I run PBE calculations in VASP 6.6.1 for 10 point defects in crystals that contain iron, and the table shows the resulting maximum atomic spin moment and density of states near the Fermi level.

```
crystal    crystal structure                                                        defect  max. spin moment of an atom (μB)  DOS within 0.4 eV of the Fermi level (states/eV per atom)
FeCo6Ni5                P3m1                                                         5% Pd                               2.5                                                        1.1
Fe3CoNi8                Cmmm  Co-on-Fe antisite (next to 2 Co and 10 Ni), cell of 24 atoms                               2.9                                                        0.9
HfFe2            cubic Laves                                    Pt-doped, cell of 24 atoms                               1.9                                                        0.9
Lu2Al3Fe                R-3m                                  Al vacancy, cell of 23 atoms                               2.1                                                        0.8
CsFeSe2                 Immm                                  Cs vacancy, cell of 31 atoms                               2.4                                                        0.6
FeCu2GeS4              I-42m                           Fe-on-Ge antisite, cell of 32 atoms                               3.1                                                        0.5
Ga2FeSe4               P-42m                                  Se vacancy, cell of 27 atoms                               3.3                                                        0.4
CdFeO2                  R-3m                           Cd-on-Fe antisite, cell of 28 atoms                               3.7                                                        0.3
MnIn2FeO6              P-6m2                                                      12.5% Sn                               3.9                                                        0.2
Ba2NbFeO6               Amm2                    O vacancy (next to 1 Nb), cell of 29 atoms                               3.6                                                        0.2
```

MnIn2FeO6 with 12.5% Sn has the largest maximum atomic spin moment in the table, 3.9 μB, and Pt-doped HfFe2 the smallest, 1.9 μB. The maximum atomic spin moment and the density of states near the Fermi level mostly run against each other. A larger maximum atomic spin moment usually comes with a lower density of states near the Fermi level. Against this tendency, FeCo6Ni5 with 5% Pd has a larger maximum atomic spin moment than the Al vacancy in Lu2Al3Fe (2.5 μB against 2.1 μB) and yet a higher density of states near the Fermi level (1.1 states/eV per atom against 0.8 states/eV per atom). Of the crystals in the table, 3 contain oxygen. Their mean maximum atomic spin moment is 3.7 μB, against 2.6 μB for the others.